## Ionisation energy and electron affinity in a set of sheets that contain hafnium

All of the numbers in the following table come from calculations with optB88-vdW, run in CP2K. They give the ionisation energy and electron affinity of 8 sheets that contain hafnium.

```
crystal          form  ionisation energy (eV)  electron affinity (eV)
Hf2SnS6  single layer                   6.960                   5.890
HfSnS4   single layer                   6.929                   6.625
HfS2         2 layers                   6.720                   5.393
Hf2TiS6  single layer                   6.564                   5.915
HfTiS4   single layer                   6.453                   5.955
Hf3Se5S  single layer                   6.010                   5.206
HfGeO3   single layer                   5.839                   2.571
HfSnO3   single layer                   5.617                   1.912
```

The electron affinity and the ionisation energy generally go up together here: where the electron affinity is larger, the ionisation energy is usually higher too. The comparison of HfTiS4 with Hf2SnS6 goes against the trend. Although HfTiS4 has the larger electron affinity of the two, 5.955 eV rather than 5.890 eV, its ionisation energy is lower: 6.453 eV against 6.960 eV. If we sort the table by electron affinity, HfSnS4 comes out on top with 6.625 eV, and HfSnO3 sits at the bottom with 1.912 eV.